The table lists the density, minimum direct gap, formation energy and mean nearest-neighbour distance of 12 crystals that contain nitrogen, calculated with rev-vdW-DF2 in VASP.

| crystal | structure | density (g/cm³) | minimum direct gap (eV) | formation energy (eV/atom) | mean nearest-neighbour distance (Å) |
|---|---|---|---|---|---|
| AlB3P2N2 | Pmm2 | 2.4 | 1.30 | -0.27 | 1.61 |
| GaB5P2N4 | Cm | 2.6 | 1.42 | -0.36 | 1.58 |
| B8AsN7 | Fmm2 | 2.7 | 2.07 | -0.77 | 1.50 |
| GaB5N6 | P-62m | 3.0 | 3.82 | -1.03 | 1.49 |
| SiCN2 | Pmn2_1 | 3.1 | 2.35 | -0.10 | 1.54 |
| AlN | wurtzite | 3.2 | 4.19 | -1.60 | 1.90 |
| BN | wurtzite | 3.5 | 8.28 | -1.35 | 1.56 |
| Al3InB2N6 | P3m1 | 4.2 | 0.98 | -0.83 | 1.75 |
| YAlB2N4 | P3m1 | 4.3 | 0.91 | -0.46 | 1.75 |
| Ge2NF | Aem2 | 5.0 | 0.70 | -0.47 | 2.00 |
| ScGa2BN4 | P3m1 | 5.2 | 2.25 | -0.65 | 1.81 |
| InAlN2 | P3m1 | 5.8 | 0.61 | -0.49 | 2.00 |

In general, the density increases with the mean nearest-neighbour distance, though not in every case. Compare AlB3P2N2 and GaB5N6. With 1.61 Å, the mean nearest-neighbour distance of AlB3P2N2 is larger than the 1.49 Å of GaB5N6, yet its density, 2.4 g/cm³, is lower than 3.0 g/cm³.